# Computed elastic constant C12, Debye temperature, Poisson's ratio and volume per atom for crystals that contain vanadium

Let me start with what is in the table: 14 crystals that contain vanadium and their elastic constant C12, Debye temperature, Poisson's ratio and volume per atom, each value from a MACE calculation with MACE-MPA-0.

```
crystal        structure  C12 (GPa)  elastic Debye temperature (K)  Poisson's ratio  volume per atom (Å³)
CaMgV2P4          P4/mmm      12.37                         448.59             0.25                17.465
TaVC2             P4/mmm     271.27                         653.81             0.26                10.196
HfTiVN3             P3m1     148.18                         585.39             0.28                10.000
VMo3N4             P-3m1     281.15                         736.24             0.30                 9.726
NbVN2              P-3m1     232.60                         689.38             0.30                 9.934
Li4TaNbVBiO12         R3      68.68                         410.59             0.31                10.982
TaVN2              P-6m2     178.57                         482.07             0.32                 9.943
VBO3                R-3c     185.93                         690.51             0.33                 9.360
ZrV3N4             Pm-3m     145.66                         587.33             0.33                 9.730
V2HgS4            spinel      56.31                         282.48             0.33                20.171
VH2             fluorite     146.07                         724.21             0.33                 6.228
TaVCN               P3m1     184.92                         478.76             0.34                10.231
TaNb4VN6             P-6     237.67                         467.90             0.36                11.162
Ti3VO6                R3     167.51                         543.69             0.37                10.693
```

Here the Poisson's ratio doesn't say much about the Debye temperature, and the two don't line up in any clear way. Of all the crystals here, Ti3VO6 gives the highest Poisson's ratio, 0.37, and CaMgV2P4 the lowest Poisson's ratio, 0.25.